### Mean nearest-neighbour distance and elastic constant C13 for a set of crystals of space group I4/mmm that contain platinum

This table covers 11 crystals of space group I4/mmm that contain platinum. The mean nearest-neighbour distance and elastic constant C13 shown for each were calculated with PET-OMat-S, with UPET 0.3.1 as the code.

| crystal | mean nearest-neighbour distance (Å) | C13 (GPa) |
|---|---|---|
| Pt8Si3Ge | 2.4921 | 157.2 |
| Co3Cu2Pt2 | 2.5364 | 156.0 |
| Al2Pt | 2.5794 | 93.0 |
| AlCo2Pt | 2.5840 | 138.7 |
| FeCo4Pt3 | 2.6309 | 102.7 |
| Co4Pt5 | 2.6361 | 148.0 |
| AlCuPt2 | 2.6625 | 160.7 |
| VPt8 | 2.7187 | 214.4 |
| Fe2CoPt5 | 2.7249 | 132.6 |
| MnPt4 | 2.7278 | 132.7 |
| Ta8Pt | 2.8474 | 170.5 |

The highest elastic constant C13 in the table belongs to VPt8 (214.4 GPa), and the lowest to Al2Pt (93.0 GPa). In this table there is no clear relation between the elastic constant C13 and the mean nearest-neighbour distance.